Comparing ionisation energy, mean nearest-neighbour distance and electron affinity in films that contain tungsten

We calculated the ionisation energy, mean nearest-neighbour distance and electron affinity of 9 films that contain tungsten with PBEsol, using the unnamed code. The results are shown in the table below.

\begin{tabular}{lrrrrr}
\hline
crystal & crystal structure & film & ionisation energy (eV) & mean nearest-neighbour distance (Å) & electron affinity (eV) \\
\hline
TiWSi2Ge2(110) & F222 & 4.1 Å & 4.35 & 2.469 & 4.33 \\
WMoN2(11-20) & P3m1 & 5.8 Å & 4.25 & 1.953 & 4.15 \\
SrW2O6(010) & C2/m & 13.2 Å & 5.96 & 1.934 & 4.60 \\
WMoSi2C4(11-20) & P3m1 & 4.6 Å & 4.89 & 1.873 & 4.72 \\
WSiC2(11-20) & P6\_3mc & 6.2 Å & 4.96 & 1.868 & 4.79 \\
WSiO4(100) & Cmmm & 6.4 Å & 4.87 & 1.826 & 4.84 \\
WTeO6(10-10) & R-3 & 5.9 Å & 8.56 & 1.797 & 6.59 \\
WO3(100) & P4/ncc & 13.1 Å & 8.60 & 1.795 & 7.50 \\
TiWO5(100) & Pmn2\_1 & 7.6 Å & 6.97 & 1.778 & 4.85 \\
\hline
\end{tabular}

The electron affinity spans a range from 4.15 eV for WMoN2(11-20) up to 7.50 eV for WO3(100). These are the smallest and largest values in the table. As a rule, crystals with a larger mean nearest-neighbour distance have a smaller electron affinity, though the rule does not hold in every case. TiWSi2Ge2(110) does not follow this pattern. Its mean nearest-neighbour distance of 2.469 Å is larger than the 1.953 Å of WMoN2(11-20), yet its electron affinity, 4.33 eV, is larger than that of WMoN2(11-20) (4.15 eV). For WO3(100) the mean nearest-neighbour distance is 1.795 Å, and for TiWO5(100) it is 1.778 Å, which is very close. The electron affinity of the two is not close at all: 7.50 eV compared with 4.85 eV.